# Calculated band gap, volume per atom and lattice parameter b of crystals of space group P2/c

Using WC in SIESTA, we obtained the band gap, volume per atom and lattice parameter b of 8 crystals of space group P2/c. The table shows them. Mean atomic masses are taken from the formula alone.

| crystal | band gap (eV) | mean atomic mass (u) | volume per atom (Å³) | b (Å) |
|---|---|---|---|---|
| LuTaO4 | 3.90 | 70 | 11.72 | 5.350 |
| NiWO4 | 0.38 | 51 | 10.47 | 5.643 |
| TaNbSb4 | 0.00 | 127 | 22.65 | 7.321 |
| YNbO4 | 3.25 | 41 | 12.08 | 5.401 |
| MnWO4 | 0.54 | 50 | 11.27 | 5.718 |
| ScNbO4 | 3.38 | 34 | 11.56 | 5.667 |
| LaNbO4 | 3.23 | 49 | 13.61 | 5.674 |
| FeWO4 | 0.00 | 51 | 10.82 | 5.670 |

In the series ScNbO4 3.38 eV, YNbO4 3.25 eV, LaNbO4 3.23 eV, one element moves down its group. The band gap falls at each step. Lattice parameter b and band gap mostly run in opposite directions. A larger lattice parameter b usually comes with a smaller band gap.

MnWO4 and FeWO4 go against this trend. The lattice parameter b of MnWO4 is larger (5.718 Å against 5.670 Å). Yet its band gap is larger: 0.54 eV against 0.00 eV. Compare NiWO4 and ScNbO4. Their lattice parameters b, 5.643 Å and 5.667 Å, are almost equal. Their band gaps, 0.38 eV and 3.38 eV, are clearly different.